Below are calculated maximum gap near the Fermi level and change in volume per atom for 8 point defects in crystals that contain gallium. Method: PBEsol, program: unnamed code.

| crystal | crystal structure | defect | max. gap near the Fermi level (eV) | change in volume (%) |
|---|---|---|---|---|
| GaCuS2 | I-42d | Pb-doped, cell of 32 atoms | 0.48 | 5.803 |
| AlGa3InBP6 | P1 | Ge-doped, cell of 48 atoms | 0.85 | 0.446 |
| Sc5GaN6 | C2/m | Cd-doped, cell of 24 atoms | 0.89 | 1.395 |
| GaN | zinc blende | As-doped, cell of 54 atoms | 0.99 | 2.941 |
| Ga3AlN4 | P3m1 | Zn-doped, +3% biaxial strain in the (0001) plane, cell of 32 atoms | 1.80 | 0.369 |
| Ga4GeO8 | C2/m | Se-doped, cell of 39 atoms | 1.84 | 1.986 |
| Ga2TeS2 | I4_1md | Se-doped, cell of 30 atoms | 1.96 | -0.551 |
| LaGaO3 | Imma | Ti-doped, cell of 30 atoms | 2.92 | -1.593 |

Crystals with a larger maximum gap near the Fermi level mostly have a smaller change in volume per atom, though not in every case. Compare As-doped GaN and Ge-doped AlGa3InBP6: As-doped GaN has a maximum gap near the Fermi level of 0.99 eV and Ge-doped AlGa3InBP6 one of 0.85 eV, so As-doped GaN has the larger maximum gap near the Fermi level. Its change in volume per atom is larger, though: 2.941 % for As-doped GaN, 0.446 % for Ge-doped AlGa3InBP6. Pb-doped GaCuS2 has the largest change in volume per atom in the table at 5.803 %, and Ti-doped LaGaO3 the smallest at -1.593 %.